This data set lists the c-axis phonon-limited resistivity at 300 K, elastic constant C33 and density of states near the Fermi level of 12 crystals of space group P3m1, all calculated with PBEsol in the unnamed plane-wave code.

| crystal | c-axis phonon-limited resistivity at 300 K (μΩ cm) | C33 (GPa) | DOS within 0.2 eV of the Fermi level (states/eV per atom) |
|---|---|---|---|
| TaMoCO | 182.91 | 512.72 | 0.5 |
| TaMo2SiC4 | 177.90 | 253.04 | 0.2 |
| ZrTaNb2N4 | 66.93 | 651.65 | 0.2 |
| Ta3MoN2 | 36.43 | 452.72 | 0.5 |
| TaWN | 27.99 | 456.52 | 0.6 |
| TaMoN | 26.31 | 448.07 | 0.6 |
| TaVC | 22.90 | 475.95 | 0.4 |
| NiCuRu2 | 17.05 | 409.30 | 1.1 |
| In3NiPd | 11.19 | 217.28 | 0.3 |
| TaNbMo | 9.58 | 259.38 | 0.9 |
| WMoB | 8.82 | 529.20 | 0.4 |
| WMoC | 8.66 | 528.11 | 0.5 |

The elastic constant C33 does not follow the density of states near the Fermi level in any clear way here. The elastic constant C33 ranges from 217.28 GPa for In3NiPd to 651.65 GPa for ZrTaNb2N4.